## Films that contain calcium, calculated electron affinity, minimum direct gap and ionisation energy

The electron affinity, minimum direct gap and ionisation energy given here for 6 films that contain calcium were calculated, with LDA as the method and CP2K as the code. We did not relax the structures with the same method: that step was done with r2SCAN.

| crystal | crystal structure | film | electron affinity (eV) | minimum direct gap (eV) | ionisation energy (eV) |
|---|---|---|---|---|---|
| CaMoO4(001) | I4_1/a | 11.3 Å | 4.47 | 3.253 | 7.728 |
| CaTiO3(001) | Pnma | 10.7 Å | 3.88 | 2.583 | 6.460 |
| CaZn2Sb2(10-11) | P-3m1 | 10.2 Å | 3.88 | 0.661 | 4.203 |
| CaZrNi2Sb2(11-20) | R3m | 4.3 Å | 3.32 | 0.426 | 3.737 |
| CaSe(001) | rock salt | 11.8 Å | 2.98 | 2.114 | 5.094 |
| CsCaBr3(10-10) | P6_3/mmc | 6.7 Å | 2.10 | 4.296 | 6.397 |

In most cases, the crystal with the larger minimum direct gap also has the higher ionisation energy. An example that does not fit is CsCaBr3(10-10), whose minimum direct gap (4.296 eV) is larger than that of CaMoO4(001) (3.253 eV), although its ionisation energy (6.397 eV) is lower than that of CaMoO4(001) (7.728 eV). Of all entries, CsCaBr3(10-10) has the largest minimum direct gap (4.296 eV), while CaZrNi2Sb2(11-20) has the smallest (0.426 eV).